# Crystals of the NiAs type: calculated lattice parameter c and mean nearest-neighbour distance

The lattice parameter c and mean nearest-neighbour distance of 11 crystals of the NiAs type were calculated with r2SCAN-L in VASP 6.6.1, and the results are collected in the following table.

```json
[
  {"crystal": "PdTe", "c (Å)": 5.800, "mean nearest-neighbour distance (Å)": 2.824},
  {"crystal": "AuSn", "c (Å)": 5.676, "mean nearest-neighbour distance (Å)": 2.872},
  {"crystal": "AuSi", "c (Å)": 5.574, "mean nearest-neighbour distance (Å)": 2.651},
  {"crystal": "AuPb", "c (Å)": 5.734, "mean nearest-neighbour distance (Å)": 2.943},
  {"crystal": "AlSb", "c (Å)": 6.333, "mean nearest-neighbour distance (Å)": 2.861},
  {"crystal": "NbN", "c (Å)": 5.596, "mean nearest-neighbour distance (Å)": 2.215},
  {"crystal": "MgS", "c (Å)": 6.098, "mean nearest-neighbour distance (Å)": 2.589},
  {"crystal": "AlP", "c (Å)": 5.699, "mean nearest-neighbour distance (Å)": 2.514},
  {"crystal": "CrP", "c (Å)": 5.947, "mean nearest-neighbour distance (Å)": 2.324},
  {"crystal": "MoP", "c (Å)": 6.419, "mean nearest-neighbour distance (Å)": 2.466},
  {"crystal": "AuBi", "c (Å)": 5.650, "mean nearest-neighbour distance (Å)": 2.924}
]
```

If we compare the mean nearest-neighbour distance with the lattice parameter c, no clear pattern emerges from these crystals.